The band gaps of 8 crystals that contain oxygen were calculated with PBE in FLEUR, and the results are collected in the following table. The crystal structures used here had been relaxed beforehand with another method, PBEsol. Note that the column for the mean atomic mass comes from the formula alone and not from the calculations.

```
crystal    structure  band gap (eV)  mean atomic mass (u)
Cu7AuO4         P2/m            0.4                  58.8
LuBi2IO4      P4/mmm            1.6                  98.0
LiNbO3        P4/mbm            1.8                  29.6
Na2TaNbO6      Fm-3m            2.0                  41.6
YCuO2           R-3m            2.7                  46.1
Al3BiO6           R3            2.7                  38.6
LiTaO3        P6_322            3.3                  47.2
HfO2        P4_2/mnm            4.0                  70.2
```

No clear connection between the mean atomic mass and the band gap can be read from these values. Of all the crystals in the table, HfO2 has the largest band gap, 4.0 eV, and Cu7AuO4 the smallest, 0.4 eV.

Band gaps calculated with PBE are usually smaller than measured ones.